Crystals of two elements: volume per atom and density

Volume per atom and density, calculated with PBE in VASP, for 17 crystals of two elements. Values are below. The mean atomic mass column comes from the formula, not from the calculations.

```
crystal     structure  volume per atom (Å³)  density (g/cm³)  mean atomic mass (u)
Mg3B            Fm-3m                  16.7             2.08                 20.93
NaCr           P4/mmm                  24.4             2.55                 37.49
CaO          P6_3/mmc                  16.8             2.78                 28.04
NiH3            P-31m                   7.8             3.29                 15.43
Al2Te    antifluorite                  28.6             3.51                 60.52
Na2Ru          P4/nmm                  21.6             3.77                 49.02
NaSb2            R-3m                  31.8             4.63                 88.84
ZnS              R-3m                  16.6             4.87                 48.72
SiAs3           P-3m1                  19.5             5.38                 63.21
GaO         CsCl type                  11.4             6.25                 42.86
ZrH         rock salt                  12.2             6.28                 46.12
InAs             Pmma                  23.3             6.76                 94.87
Nb3Te4         P6_3/m                  26.4             7.09                112.73
BiTe        rock salt                  34.3             8.14                168.29
AlTl3        P6_3/mmc                  28.5             9.33                160.03
Hf3Br           P-6m2                  21.7            11.75                153.84
TaH              R-3m                  10.1            14.90                 90.98
```

TaH has the highest density in the table, 14.90 g/cm³. Mg3B has the lowest, 2.08 g/cm³. Where the mean atomic mass is higher, the density is mostly higher as well. Al2Te and GaO go against this. Mean atomic mass: 60.52 u for Al2Te, 42.86 u for GaO. Density: 3.51 g/cm³ for Al2Te, 6.25 g/cm³ for GaO. So Al2Te has the higher mean atomic mass but the lower density. The atoms of Al2Te take up more room than those of GaO: 28.6 Å³ against 11.4 Å³ per atom. That is why Al2Te is less dense even with heavier atoms. Density is mean atomic mass over volume per atom.